## Point defects in crystals that contain zinc: computed substitution energy, distance to the site's neighbours, maximum gap near the Fermi level and change in volume per atom

The table lists the substitution energy, distance to the site's neighbours, maximum gap near the Fermi level and change in volume per atom of 9 point defects in crystals that contain zinc, which we calculate with r2SCAN+D3(BJ)-ATM in the unnamed plane-wave code.

<table>
<tr><th>crystal</th><th>crystal structure</th><th>defect</th><th>substitution energy (eV)</th><th>mean distance to neighbours (Å)</th><th>max. gap near the Fermi level (eV)</th><th>change in volume (%)</th></tr>
<tr><td>ZnTe</td><td>zinc blende</td><td>Be-doped, cell of 32 atoms</td><td>0.28</td><td>2.4751</td><td>2.0</td><td>-1.4</td></tr>
<tr><td>KZn2BBr2O3</td><td>R32</td><td>Sb-doped, cell of 63 atoms</td><td>3.87</td><td>2.2229</td><td>2.6</td><td>1.6</td></tr>
<tr><td>Zn2PN3</td><td>Cmc2_1</td><td>As-doped, cell of 36 atoms</td><td>2.84</td><td>1.7890</td><td>2.9</td><td>1.6</td></tr>
<tr><td>ZnS</td><td>P6_3mc</td><td>As-doped, cell of 48 atoms</td><td>4.28</td><td>2.5611</td><td>1.2</td><td>1.3</td></tr>
<tr><td>Sr2ZnMoO6</td><td>I4/m</td><td>W-doped, cell of 40 atoms</td><td>-1.18</td><td>1.9150</td><td>2.6</td><td>0.2</td></tr>
<tr><td>Mg2Zn2Hg3Te7</td><td>Cm</td><td>Ga-doped, cell of 28 atoms</td><td>1.04</td><td>2.7401</td><td>0.7</td><td>1.3</td></tr>
<tr><td>ZnGeO3</td><td>Pnma</td><td>In-doped, cell of 40 atoms</td><td>2.49</td><td>2.1011</td><td>2.6</td><td>3.3</td></tr>
<tr><td>Cu2ZnSnS4</td><td>I-4</td><td>Ag-doped, cell of 32 atoms</td><td>1.89</td><td>2.4467</td><td>0.4</td><td>-0.7</td></tr>
<tr><td>ScZnInO4</td><td>R3m</td><td>Al-doped, cell of 28 atoms</td><td>-2.25</td><td>2.0145</td><td>2.4</td><td>-3.0</td></tr>
</table>

Sorting by substitution energy, we find that the change in volume per atom mostly rises along with it. A case that does not fit is the comparison of As-doped ZnS (substitution energy 4.28 eV, change in volume per atom 1.3 %) with In-doped ZnGeO3 (substitution energy 2.49 eV, change in volume per atom 3.3 %), where the higher substitution energy is accompanied by a smaller change in volume per atom. The substitution energy spans from -2.25 eV for Al-doped ScZnInO4 to 4.28 eV for As-doped ZnS. Each defect is neutral, and its energy takes the pure elements as the source and sink of the exchanged atoms.